The values in the table were not taken from experiment but calculated with LDA in ABINIT: they gave the density of states near the Fermi level and Fermi velocity of 7 crystals of three elements. Before these calculations, the crystal structures had been relaxed with PBE.

| crystal | structure | DOS within 0.2 eV of the Fermi level (states/eV per atom) | mean Fermi velocity (×10⁵ m/s) |
|---|---|---|---|
| SiBC | P-6m2 | 0.211 | 12.5 |
| GaBC | P-6m2 | 0.269 | 7.4 |
| ZrWC2 | R-3m | 0.290 | 5.9 |
| ZrNbC2 | R-3m | 0.322 | 6.2 |
| LiIn2Rh | Heusler | 0.393 | 8.6 |
| Cu2PBr | R3m | 0.511 | 4.4 |
| Ni2PBr | R3m | 1.072 | 2.7 |

Crystals with a higher Fermi velocity mostly had a lower density of states near the Fermi level, though the tendency was not strict. This did not hold for LiIn2Rh and ZrWC2. Although the Fermi velocity was higher for LiIn2Rh (8.6 ×10⁵ m/s) than for ZrWC2 (5.9 ×10⁵ m/s), the density of states near the Fermi level of LiIn2Rh (0.393 states/eV per atom) was higher than that of ZrWC2 (0.290 states/eV per atom). We split the table into the 4 crystals that contain carbon and the others. The mean Fermi velocity was 8.0 ×10⁵ m/s for the first group and 5.2 ×10⁵ m/s for the second.